For 6 elemental crystals, we calculated the Young's modulus and Debye temperature with r2SCAN+D3(BJ), using VASP, and collect the results in the following table.

| crystal | structure | Young's modulus (GPa) | elastic Debye temperature (K) |
|---|---|---|---|
| Au | fcc | 63.01 | 140.96 |
| Be | hcp | 360.96 | 1552.37 |
| Ag | fcc | 92.26 | 233.32 |
| Al | fcc | 125.29 | 551.69 |
| Al | hcp | 89.82 | 457.47 |
| Al | P6_3/mmc | 111.89 | 514.66 |

The highest Debye temperature in the table belongs to Be, with 1552.37 K, and the lowest Debye temperature to Au, with 140.96 K. Looking down the table, one sees that the Young's modulus mostly follows the Debye temperature: crystals with a higher Debye temperature usually have a higher Young's modulus. Al (hcp) is an exception to this trend: its Debye temperature is higher than that of Ag (457.47 K against 233.32 K), yet its Young's modulus is lower (89.82 GPa against 92.26 GPa).